Maximum gap near the Fermi level and maximum atomic spin moment in point defects in crystals that contain cadmium

The table holds calculated maximum gap near the Fermi level and maximum atomic spin moment. It covers 7 point defects in crystals that contain cadmium. The calculations used WC in GPAW. A relaxation with r2SCAN preceded these calculations.

```json
[
  {"crystal": "CdCl2", "crystal structure": "–", "defect": "Cl vacancy, sheet, cell of 35 atoms", "max. gap near the Fermi level (eV)": 2.56, "max. spin moment of an atom (μB)": 0.056},
  {"crystal": "CdSiAs2", "crystal structure": "I-42d", "defect": "Ge-doped, cell of 32 atoms", "max. gap near the Fermi level (eV)": 0.32, "max. spin moment of an atom (μB)": 0.098},
  {"crystal": "Al2CdS4", "crystal structure": "I-4", "defect": "Ge-doped, cell of 35 atoms", "max. gap near the Fermi level (eV)": 1.70, "max. spin moment of an atom (μB)": 0.134},
  {"crystal": "Mg2ZnCdS2O2", "crystal structure": "Pm", "defect": "25% N", "max. gap near the Fermi level (eV)": 0.48, "max. spin moment of an atom (μB)": 0.238},
  {"crystal": "Mg3Zn2CdO6", "crystal structure": "P3m1", "defect": "Mg vacancy (site 2 of 3), cell of 35 atoms", "max. gap near the Fermi level (eV)": 0.91, "max. spin moment of an atom (μB)": 0.268},
  {"crystal": "RbCdF3", "crystal structure": "cubic perovskite", "defect": "Ag-doped, cell of 35 atoms", "max. gap near the Fermi level (eV)": 2.09, "max. spin moment of an atom (μB)": 0.523},
  {"crystal": "CdTe", "crystal structure": "zinc blende", "defect": "Fe-doped, cell of 32 atoms", "max. gap near the Fermi level (eV)": 0.50, "max. spin moment of an atom (μB)": 3.116}
]
```

The maximum atomic spin moment is largest for Fe-doped CdTe, 3.116 μB, and smallest for the Cl vacancy in CdCl2, 0.056 μB. No consistent relation between the maximum gap near the Fermi level and the maximum atomic spin moment appears in this set.